Calculated values of shear modulus, lattice parameter a and elastic constant C13 are reported here for 13 crystals of space group P-3m1 that contain selenium. They were obtained with GPAW at the PBE+D3(BJ) level.

```
crystal   shear modulus (GPa)  a (Å)  C13 (GPa)
GaInTeSe                 15.6   4.03         13
In2SeS                   15.8   3.95         14
GaInSe2                  16.5   3.89         11
GaInSeS                  17.6   3.80         12
Ga2TeSe                  18.2   3.93         11
GeSnSe4                  18.7   3.77         23
GeSeS                    21.0   3.50         15
ZrSnSe4                  22.5   3.78         12
HfSnSe4                  22.5   3.77         12
TaSnSe4                  26.0   3.59         15
ZrHfSe4                  27.4   3.73          9
ZrTiSe4                  29.1   3.61         14
PtSeS                    46.0   3.68         38
```

The shear modulus and the lattice parameter a are inversely correlated in this set: a higher shear modulus is mostly accompanied by a smaller lattice parameter a. A comparison of ZrHfSe4 and GeSeS runs against this tendency. ZrHfSe4 has the higher shear modulus of the two (27.4 GPa against 21.0 GPa), while its lattice parameter a (3.73 Å) is larger than that of GeSeS (3.50 Å).

Taking the 4 entries that contain indium separately, we obtain a mean shear modulus of 16.4 GPa, against 25.7 GPa for the rest of the table. PtSeS shows the highest shear modulus of all entries, 46.0 GPa. At the other end of the range lies GaInTeSe, with 15.6 GPa.